Table of maximum zone-centre phonon frequency without LO shift, volume per atom and minimum optical phonon frequency: crystals of space group Fm-3m

For this sheet I ran SevenNet-l3i5 calculations in SevenNet 0.13.0 on 12 crystals of space group Fm-3m. The table gives the resulting maximum zone-centre phonon frequency without LO shift, volume per atom and minimum optical phonon frequency.

| crystal | max. phonon at Γ, no LO shift (cm⁻¹) | volume per atom (Å³) | min. optical phonon at Γ (cm⁻¹) |
|---|---|---|---|
| CoCu3 | 247.39 | 11.491 | 168 |
| CaZrTi2O6 | 833.61 | 11.693 | −316 |
| Mg2HfTiO6 | 926.50 | 12.376 | −300 |
| SrTi2PbO6 | 789.99 | 12.380 | −158 |
| ScTaGe2O6 | 893.97 | 12.947 | −290 |
| Ba2MgTeO6 | 682.09 | 13.967 | 117 |
| La2ScInO6 | 781.14 | 13.982 | −273 |
| HfTaF6 | 511.92 | 18.205 | 25 |
| ScTaPb2Se6 | 282.48 | 27.462 | −91 |
| Na2AgSbBr6 | 170.74 | 35.001 | −82 |
| Tl2SnI6 | 144.61 | 43.755 | −30 |
| Cs3LaBr6 | 162.58 | 51.363 | −41 |

I find the largest volume per atom for Cs3LaBr6 (51.363 Å³) and the smallest for CoCu3 (11.491 Å³). Crystals with a higher maximum zone-centre phonon frequency without LO shift mostly have a smaller volume per atom. Not every pair follows this. For ScTaGe2O6 the maximum zone-centre phonon frequency without LO shift is 893.97 cm⁻¹ and for CoCu3 it is 247.39 cm⁻¹, so ScTaGe2O6 has the higher maximum zone-centre phonon frequency without LO shift, yet the volume per atom of ScTaGe2O6, 12.947 Å³, is larger than that of CoCu3, 11.491 Å³. I average the volume per atom separately: 12.891 Å³ for the 6 crystals that contain oxygen, and 31.213 Å³ for the rest.

A negative entry in this phonon table stands for an imaginary frequency, so I conclude that the structure is not stable in this form.